# Band gap, electron affinity and ionisation energy in sheets that contain hydrogen

The table lists the band gap, electron affinity and ionisation energy of 11 sheets that contain hydrogen, calculated with PBEsol in the unnamed plane-wave code.

```
crystal	band gap (eV)	electron affinity (eV)	ionisation energy (eV)
Y2MgH8	2.670	4.04	6.713
MgB2H8	5.349	3.13	8.476
AlHO2	4.349	1.36	5.713
CaHBr	4.059	2.69	6.751
CaHI	3.789	2.71	6.501
CaHCl	3.757	2.62	6.373
MgH2O2	3.349	1.13	4.474
MgAl2H8	4.468	3.26	7.728
AlHS2	1.869	3.52	5.384
AlHSO	3.337	2.33	5.664
MgMnH4O4	0.159	1.41	1.567
```

Crystals with larger band gaps mostly have higher ionisation energies as well. Compare AlHO2 and Y2MgH8. With 4.349 eV, the band gap of AlHO2 is larger than the 2.670 eV of Y2MgH8, yet its ionisation energy, 5.713 eV, is lower than 6.713 eV. The ionisation energy ranges from 1.567 eV for MgMnH4O4 to 8.476 eV for MgB2H8.